For 7 crystals of 5 elements, the table gives the refractive index, longitudinal speed of sound, static permittivity and bulk modulus. The values come from calculations with PBEsol, carried out in VASP.

\begin{tabular}{lrrrrr}
\hline
crystal & structure & long-wavelength refractive index & longitudinal speed of sound (km/s) & static relative permittivity & bulk modulus (GPa) \\
\hline
ZrHfTiSiO8 & P2 & 2.181 & 7.129 & 18 & 196.56 \\
BaMgAg2P2O8 & P-3m1 & 1.903 & 5.182 & 15 & 99.64 \\
CaMgAlAgS4 & I-4 & 2.220 & 5.024 & 8 & 57.99 \\
Mg2ZnCdSe2S2 & Cmm2 & 2.348 & 4.611 & 8 & 57.78 \\
Mg3CdTe2SeS & Pmm2 & 2.401 & 3.972 & 9 & 44.30 \\
K3NaTeSeO6 & P3 & 1.705 & 3.612 & 9 & 27.60 \\
CsRbNa2Be2F8 & P3 & 1.373 & 3.537 & 7 & 25.74 \\
\hline
\end{tabular}

Of all crystals in the table, ZrHfTiSiO8 has the highest longitudinal speed of sound, at 7.129 km/s. The lowest longitudinal speed of sound belongs to CsRbNa2Be2F8, at 3.537 km/s. Every crystal holds the same rank in bulk modulus as in longitudinal speed of sound. Of the crystals in the table, 3 contain selenium. Their longitudinal speed of sound averages 4.065 km/s, against 5.218 km/s for the others.